Minimum direct gaps in crystals that contain aluminium

I ran TPSS calculations in VASP for 6 crystals that contain aluminium, and the table collects the resulting minimum direct gaps. All structures were first relaxed with PBEsol, and the calculations start from those. No calculation lies behind the mean atomic mass. The formula fixes it.

| crystal | structure | mean atomic mass (u) | minimum direct gap (eV) |
|---|---|---|---|
| AlBN2 | P-4m2 | 16.5 | 3.08 |
| MgAl4SnN6 | Cm | 27.9 | 2.44 |
| AlGa2InO6 | Cm | 37.7 | 2.10 |
| AlGa2InS6 | Cm | 47.4 | 1.62 |
| AlGa2InSe6 | Cm | 75.5 | 0.69 |
| Al3BAs4 | R3m | 48.9 | 0.45 |

The minimum direct gap and the mean atomic mass largely move against each other: the larger the one, the lower the other, as a rule. AlGa2InSe6 and Al3BAs4 break the pattern. With 0.69 eV, AlGa2InSe6 has the larger minimum direct gap (against 0.45 eV for Al3BAs4), while its mean atomic mass of 75.5 u is higher than the 48.9 u of Al3BAs4. The minimum direct gaps range from 0.45 eV for Al3BAs4 up to 3.08 eV for AlBN2. I should add that calculations of this kind say nothing about whether every one of these crystals can be made. Some exist only on paper.